Below are minimum optical phonon frequency and volume per atom of 19 crystals that contain aluminium. We calculated them with SevenNet 0.13.0 at the SevenNet-0 level.

| crystal | min. optical phonon at Γ (cm⁻¹) | volume per atom (Å³) |
|---|---|---|
| LuYAl2O6 (Pmma) | -125.47 | 10.3 |
| SrHfAl2O6 (R32) | -234.04 | 10.4 |
| YAlO3 (Imma) | 105.75 | 10.4 |
| Sc2AlN3 (P-3m1) | 151.69 | 10.5 |
| ScAlO3 (R3m) | 201.26 | 10.6 |
| La2YAl3O9 (Cmmm) | -102.82 | 10.8 |
| AlAgO2 (R-3m) | 88.69 | 11.4 |
| La3Al2FeO9 (P4/mmm) | 49.43 | 11.5 |
| AlCo2Mo (P4/mmm) | 64.01 | 12.3 |
| Na2AlGaO4 (Pc) | 111.02 | 13.2 |
| Ba3HfAl2O8 (Cm) | -61.80 | 13.8 |
| AlMo4P2C (P-3m1) | 64.13 | 14.3 |
| Ta4Al11Ni (C222) | 10.69 | 15.7 |
| Al8CuIr2Ru (Cmmm) | -92.93 | 17.0 |
| Hf3AlC (Pm-3m) | 70.10 | 18.1 |
| LaAl3Cu (I4mm) | 83.73 | 19.8 |
| Al4In4P7N (Cm) | 47.11 | 22.0 |
| Al3Ga2As4P (R3m) | 48.31 | 23.0 |
| Al5SbAs2P2 (R3m) | 47.21 | 23.4 |

- Al5SbAs2P2 has the largest volume per atom here (23.4 Å³). LuYAl2O6 has the smallest (10.3 Å³).
- The minimum optical phonon frequency does not follow the volume per atom in any obvious way.
- 4 crystals in the table contain phosphorus. Their mean volume per atom is 20.7 Å³, compared with 13.1 Å³ for the remaining ones.
- Compare LuYAl2O6 and Sc2AlN3. The volume per atom is almost equal (10.3 Å³ and 10.5 Å³). The minimum optical phonon frequency is clearly different (-125.47 cm⁻¹ and 151.69 cm⁻¹).

The table follows the usual convention of writing imaginary phonon frequencies as negative values. A structure with such a frequency is not stable in this form.